### Project table of crystals of four elements with mean nearest-neighbour distance and density

Below are calculated mean nearest-neighbour distance and density for 11 crystals of four elements. The method throughout is PBE, and the code is GPAW 26.7.0.

\begin{tabular}{lrr}
\hline
crystal & mean nearest-neighbour distance (Å) & density (g/cm³) \\
\hline
VZn4AlO8 (P2/m) & 1.91 & 5.270 \\
HfSi3Ge2C2 (P3m1) & 2.15 & 5.961 \\
Sr2ScBiO6 (P4/mmm) & 2.21 & 5.994 \\
Nb6AlSiC4 (P-6m2) & 2.30 & 6.907 \\
AlAuAsI (R3m) & 2.51 & 6.177 \\
Cs2HgPbF6 (P4/mmm) & 2.54 & 5.949 \\
LiTiNiCu (P4mm) & 2.54 & 5.401 \\
NbWMo2Si8 (I-4m2) & 2.64 & 6.892 \\
Ti2TaAl11Ni2 (P4mm) & 2.70 & 4.748 \\
Li3LaSbP (P3m1) & 2.72 & 4.210 \\
La2Al4Ag3Pd3 (Amm2) & 2.74 & 7.250 \\
\hline
\end{tabular}

Plotting the density against the mean nearest-neighbour distance for this set gives no clear pattern. Li3LaSbP and La2Al4Ag3Pd3 have nearly the same mean nearest-neighbour distance, 2.72 Å and 2.74 Å, but clearly different values of the density, 4.210 g/cm³ and 7.250 g/cm³. Of all the entries, La2Al4Ag3Pd3 has the largest mean nearest-neighbour distance, at 2.74 Å, and VZn4AlO8 has the smallest, at 1.91 Å.